Calculated maximum atomic spin moment and gap between filled and empty levels for 9 point defects in crystals that contain phosphorus are tabulated here. Method: HSE06@PBE, program: GPAW 26.7.0. Relaxation was done separately, with PBE+D3(BJ), ahead of these calculations.

| crystal | crystal structure | defect | max. spin moment of an atom (μB) | gap between filled and empty levels (eV) |
|---|---|---|---|---|
| AsPN2F4 | Cm | Si-doped, cell of 24 atoms | 0.2 | 1.78 |
| Al2PBrCl2 | P2/m | Zr-doped, cell of 24 atoms | 0.5 | 1.09 |
| AlPS4 | P222 | F-doped, cell of 24 atoms | 0.2 | 1.56 |
| PI3 | R-3 | I vacancy, cell of 31 atoms | 0.3 | 1.61 |
| SiPBr | Ima2 | Te-doped, cell of 30 atoms | 0.2 | 0.87 |
| Pd3P2S8 | P-3m1 | 11.1% In | 0.2 | 0.63 |
| AlB3P2N2 | Cm | B vacancy (site 1 of 3), cell of 31 atoms | 0.2 | 0.94 |
| SnP2O6 | R3 | 12.5% Si | 0.1 | 2.07 |
| GaBPN | P-6m2 | C-doped, cell of 36 atoms | 0.2 | 0.65 |

The gap between filled and empty levels and the maximum atomic spin moment show no clear relation in this table. The gap between filled and empty levels is largest for SnP2O6 with 12.5% Si and smallest for Pd3P2S8 with 11.1% In, at 2.07 eV and 0.63 eV.